### Results for crystals that contain hafnium: volume per atom and density

Here you'll find 6 crystals that contain hafnium. For each, the volume per atom and density were calculated with r2SCAN+rVV10 in VASP 6.6.1.

```
crystal  structure  volume per atom (Å³)  density (g/cm³)
HfO2      fluorite                  10.6            11.01
HfN      CsCl type                  10.9            14.72
HfN      rock salt                  11.4            13.98
HfS2     CdI2 type                  22.3             6.03
SrHfBr6        R-3                  34.4             4.49
SrHfBr6      Fm-3m                  43.9             3.52
```

The highest density in the table belongs to HfN (CsCl type), at 14.72 g/cm³, and the lowest density belongs to SrHfBr6 (Fm-3m), at 3.52 g/cm³. In most cases, the crystals with a larger volume per atom show a lower density. Compare HfN (CsCl type) with HfO2. Although the volume per atom of HfN (CsCl type) is larger (10.9 Å³ against 10.6 Å³), its density is higher, at 14.72 g/cm³ against 11.01 g/cm³. Although its atoms take up more room, HfN (CsCl type) is denser than HfO2. This comes down to atomic mass: the average is 96 u for HfN (CsCl type) and 70 u for HfO2. Density is mean atomic mass over volume per atom, and here the difference in mass outweighs the difference in volume.